## Computed values of lattice parameter a, maximum zone-centre phonon frequency without LO shift and Fermi velocity for crystals of space group P3m1 that contain oxygen

For 6 crystals of space group P3m1 that contain oxygen, the lattice parameter a, maximum zone-centre phonon frequency without LO shift and Fermi velocity were calculated with PBE, using SIESTA, and the results are collected in the following table.

| crystal | a (Å) | max. phonon at Γ, no LO shift (cm⁻¹) | mean Fermi velocity (×10⁵ m/s) |
|---|---|---|---|
| VWCO | 2.976 | 804.02 | 1.8 |
| WMoCO | 2.981 | 789.00 | 3.0 |
| NbWCO | 3.047 | 750.73 | 2.0 |
| GaAuO2 | 3.163 | 656.75 | 1.3 |
| ZnCuO2 | 3.243 | 471.80 | 2.1 |
| GaCuO2 | 3.264 | 539.70 | 1.4 |

Of the crystals listed, VWCO has the highest maximum zone-centre phonon frequency without LO shift (804.02 cm⁻¹), while ZnCuO2 has the lowest maximum zone-centre phonon frequency without LO shift (471.80 cm⁻¹). If the crystals are compared pairwise, the one with the larger lattice parameter a mostly has the lower maximum zone-centre phonon frequency without LO shift. The trend does not hold for GaCuO2 and ZnCuO2: although GaCuO2 has the larger lattice parameter a of the two (3.264 Å against 3.243 Å), its maximum zone-centre phonon frequency without LO shift of 539.70 cm⁻¹ is higher than the 471.80 cm⁻¹ of ZnCuO2. Averaged over the 3 crystals that contain carbon, the maximum zone-centre phonon frequency without LO shift comes to 781.25 cm⁻¹, against 556.08 cm⁻¹ for the crystals that do not.